Lattice parameter a, Young's modulus and bulk modulus of crystals with the rock-salt structure, a worked exercise

Consider the following 9 crystals with the rock-salt structure. Their lattice parameter a, Young's modulus and bulk modulus were calculated using the unnamed code at the rVV10 level, and the results are given in the table.

```
crystal	a (Å)	Young's modulus (GPa)	bulk modulus (GPa)
PbS	6.03	77.4	55.42
SnO	5.15	75.6	94.61
ThS	5.77	91.2	114.48
ThC	5.39	184.4	133.07
MgO	4.25	282.4	151.76
NiO	4.25	147.7	172.34
ThN	5.22	224.4	173.47
TiN	4.27	441.4	268.87
BN	3.53	658.7	353.90
```

No crystal in the table exceeds the Young's modulus of BN, which is 658.7 GPa, and none falls below that of SnO, which is 75.6 GPa. Crystals with a higher Young's modulus tend, on the whole, to have a higher bulk modulus as well. Compare PbS with SnO: PbS has the higher Young's modulus, 77.4 GPa as against 75.6 GPa, and yet its bulk modulus (55.42 GPa) is lower than that of SnO (94.61 GPa). The 3 crystals that contain nitrogen have a mean Young's modulus of 441.5 GPa, while the others average 143.1 GPa.